The table below lists density of states near the Fermi level and work function for 13 films with (10-10) faces. All values are calculated, using PBEsol in SIESTA. All crystal structures come from an earlier relaxation with PBE.

```
crystal          crystal structure    film  DOS within 0.2 eV of the Fermi level (states/eV per atom)  work function (eV)
Re2C(10-10)               P6_3/mmc   7.4 Å                                                       0.59                4.76
AgAu(10-10)                   R-3m   6.8 Å                                                       0.34                4.71
MoN(10-10)                P6_3/mmc  12.4 Å                                                       0.53                4.66
Ru(10-10)                      hcp  14.1 Å                                                       1.28                4.65
Co2Rh(10-10)             CdI2 type   4.5 Å                                                       1.42                4.49
CoRh(10-10)                   R-3m   5.3 Å                                                       1.61                4.43
Ni3W2Si(10-10)            P6_3/mmc  12.3 Å                                                       1.13                4.38
AlCu(10-10)                   R-3m   6.4 Å                                                       0.31                4.26
Ti4Al2CN(10-10)              P-3m1   5.3 Å                                                       0.81                3.87
TaSiC2(10-10)               P6_3mc  13.9 Å                                                       0.31                3.81
ScNbInC(10-10)              P6_3mc   5.6 Å                                                       0.82                3.73
ZrN(10-10)               NiAs type   8.3 Å                                                       0.37                2.71
Li5Bi(10-10)                   R32   4.5 Å                                                       0.39                2.31
```

I see no clear link between density of states near the Fermi level and work function in this table. For work function, Re2C(10-10) is at the top with 4.76 eV. Li5Bi(10-10) is at the bottom with 2.31 eV.